Overview of the calculated maximum zone-centre phonon frequency without LO shift and elastic constant C44 of crystals that contain iron

The maximum zone-centre phonon frequency without LO shift and elastic constant C44 reported here for 12 crystals that contain iron are calculated values. They were obtained with UPET 0.3.1, using PET-OMat-S.

```json
[
  {"crystal": "LiFePO4", "structure": "R-3", "max. phonon at Γ, no LO shift (cm⁻¹)": 1214.4, "C44 (GPa)": 9.0},
  {"crystal": "FePt9", "structure": "P-6m2", "max. phonon at Γ, no LO shift (cm⁻¹)": 270.2, "C44 (GPa)": 26.0},
  {"crystal": "Mn2Fe", "structure": "P-3m1", "max. phonon at Γ, no LO shift (cm⁻¹)": 222.2, "C44 (GPa)": 62.1},
  {"crystal": "Cr3In2Fe3", "structure": "P-6m2", "max. phonon at Γ, no LO shift (cm⁻¹)": 257.7, "C44 (GPa)": 64.0},
  {"crystal": "Zn2CrFe", "structure": "P4/mmm", "max. phonon at Γ, no LO shift (cm⁻¹)": 240.5, "C44 (GPa)": 93.5},
  {"crystal": "Fe2Ni3", "structure": "I4/mmm", "max. phonon at Γ, no LO shift (cm⁻¹)": 243.0, "C44 (GPa)": 95.6},
  {"crystal": "Fe4Pt", "structure": "I4/mmm", "max. phonon at Γ, no LO shift (cm⁻¹)": 280.8, "C44 (GPa)": 97.9},
  {"crystal": "Fe2CoNi2Pt5", "structure": "P4mm", "max. phonon at Γ, no LO shift (cm⁻¹)": 245.9, "C44 (GPa)": 105.3},
  {"crystal": "FeNi3Pt", "structure": "I4mm", "max. phonon at Γ, no LO shift (cm⁻¹)": 266.3, "C44 (GPa)": 108.9},
  {"crystal": "TaFeNiPt", "structure": "P4mm", "max. phonon at Γ, no LO shift (cm⁻¹)": 234.3, "C44 (GPa)": 115.2},
  {"crystal": "MnFeNi6", "structure": "Fm-3m", "max. phonon at Γ, no LO shift (cm⁻¹)": 298.3, "C44 (GPa)": 133.6},
  {"crystal": "Fe2Co3Ni3", "structure": "P-4m2", "max. phonon at Γ, no LO shift (cm⁻¹)": 274.7, "C44 (GPa)": 138.1}
]
```

For the crystals in the table, the maximum zone-centre phonon frequency without LO shift gives no clear indication of the elastic constant C44. The maximum zone-centre phonon frequency without LO shift ranges from 222.2 cm⁻¹ for Mn2Fe to 1214.4 cm⁻¹ for LiFePO4.